Results on Poisson's ratio, Young's modulus, bulk modulus and density for crystals that contain niobium

The table below lists the Poisson's ratio, Young's modulus, bulk modulus and density of 6 crystals that contain niobium, as calculated with PET-OMAD-S in UPET.

| crystal | structure | Poisson's ratio | Young's modulus (GPa) | bulk modulus (GPa) | density (g/cm³) |
|---|---|---|---|---|---|
| NbFeBi | half-Heusler | 0.334 | 155.83 | 156.66 | 11.0 |
| Ta2NbSi6 | C222 | 0.211 | 300.89 | 173.27 | 8.0 |
| NbV4Si3 | I4/mcm | 0.265 | 260.45 | 185.05 | 5.9 |
| TaNbP2 | P4/mmm | 0.365 | 152.99 | 188.51 | 8.8 |
| NbMo | Cmmm | 0.367 | 160.93 | 202.34 | 9.6 |
| NbMo2 | I4/mmm | 0.342 | 212.55 | 223.73 | 9.9 |

The Young's modulus ranges from 152.99 GPa for TaNbP2 to 300.89 GPa for Ta2NbSi6. Where the Poisson's ratio is higher, the Young's modulus is usually lower. One departure from the trend concerns NbMo and NbFeBi. With a Poisson's ratio of 0.367, NbMo lies above NbFeBi at 0.334, but its Young's modulus, 160.93 GPa, is higher than that of NbFeBi, 155.83 GPa.